# Volume per atom, density, density of states near the Fermi level and Fermi velocity of crystals that contain platinum

OFR2 calculations in VASP supplied the volume per atom, density, density of states near the Fermi level and Fermi velocity of the 6 crystals that contain platinum in the following table.

```
crystal   structure  volume per atom (Å³)  density (g/cm³)  DOS within 0.2 eV of the Fermi level (states/eV per atom)  mean Fermi velocity (×10⁵ m/s)
Fe3Pt    Cu3Au type                 12.61            11.94                                                       1.07                           3.097
CdPt         P4/mmm                 16.82            15.18                                                       0.27                          10.176
CuPt         P4/mmm                 13.33            16.11                                                       1.00                           3.748
PtMo           Pmma                 14.97            16.15                                                       0.71                           3.793
PdPt         P4/mmm                 14.82            16.89                                                       1.84                           3.319
Pt3Ru    Cu3Au type                 14.67            19.42                                                       1.49                           3.376
```

- The largest volume per atom belongs to CdPt (16.82 Å³) and the smallest to Fe3Pt (12.61 Å³).
- Sorting the table by volume per atom shows the Fermi velocity increasing for the most part.
- An exception is PdPt: its volume per atom is larger than that of CuPt (14.82 Å³ against 13.33 Å³), yet its Fermi velocity is lower (3.319 ×10⁵ m/s against 3.748 ×10⁵ m/s).